For 11 crystals with the half-Heusler structure, mean nearest-neighbour distance and Drude plasma energy were calculated with r2SCAN using the unnamed plane-wave code. The results are given below.

\begin{tabular}{lrr}
\hline
crystal & mean nearest-neighbour distance (Å) & Drude plasma energy (eV) \\
\hline
PtRhSi & 2.434 & 7.169 \\
AlCuRh & 2.442 & 5.510 \\
VRuSi & 2.461 & 4.326 \\
AlCuAu & 2.526 & 9.167 \\
PtSiGe & 2.543 & 7.539 \\
ZnNiSb & 2.547 & 6.778 \\
CuAgSn & 2.652 & 8.367 \\
InNiSn & 2.671 & 6.915 \\
MgCuSn & 2.675 & 7.105 \\
InNiSb & 2.692 & 5.084 \\
InCuSn & 2.750 & 7.646 \\
\hline
\end{tabular}

The values of Drude plasma energy and mean nearest-neighbour distance in the table are not related in a clear way. The largest value of mean nearest-neighbour distance is found for InCuSn, the smallest for PtRhSi. The two values are 2.750 Å and 2.434 Å.